# Calculated band gaps of crystals that contain oxygen

Table 1 gives calculated values of band gaps for 10 crystals that contain oxygen. The calculations used r2SCAN+rVV10 and were run in VASP. The geometries used here come from an earlier relaxation with r2SCAN+D3(BJ). Mean atomic masses are fixed by the composition. They do not depend on the calculations.

```json
[
  {"crystal": "LiH3CO3", "structure": "Pna2_1", "mean atomic mass (u)": 8.7, "band gap (eV)": 5.82},
  {"crystal": "AlHO2", "structure": "Cmc2_1", "mean atomic mass (u)": 15.0, "band gap (eV)": 6.19},
  {"crystal": "TiN2O6F2", "structure": "P-3m1", "mean atomic mass (u)": 19.1, "band gap (eV)": 1.63},
  {"crystal": "TiP2O6F2", "structure": "P-3m1", "mean atomic mass (u)": 22.2, "band gap (eV)": 2.76},
  {"crystal": "TiAs2O6F2", "structure": "P-3m1", "mean atomic mass (u)": 30.2, "band gap (eV)": 2.86},
  {"crystal": "RuO4", "structure": "C2/c", "mean atomic mass (u)": 33.0, "band gap (eV)": 2.58},
  {"crystal": "TiSb2O6F2", "structure": "P-3m1", "mean atomic mass (u)": 38.7, "band gap (eV)": 2.16},
  {"crystal": "ZrO2", "structure": "R-3m", "mean atomic mass (u)": 41.1, "band gap (eV)": 4.47},
  {"crystal": "HfZnGa2O6", "structure": "P-6m2", "mean atomic mass (u)": 47.9, "band gap (eV)": 0.00},
  {"crystal": "In2CdSnO6", "structure": "P-3m1", "mean atomic mass (u)": 55.7, "band gap (eV)": 0.00}
]
```

In most cases, a larger band gap goes with a lower mean atomic mass. The trend does not hold for ZrO2 relative to TiN2O6F2. The band gap is larger for ZrO2 (4.47 eV) than for TiN2O6F2 (1.63 eV). The mean atomic mass of ZrO2 (41.1 u) is nonetheless higher than that of TiN2O6F2 (19.1 u). In the series TiN2O6F2 1.63 eV, TiP2O6F2 2.76 eV, TiAs2O6F2 2.86 eV, TiSb2O6F2 2.16 eV, one element moves down a group while the rest stays fixed. The band gap does not change in one direction along it.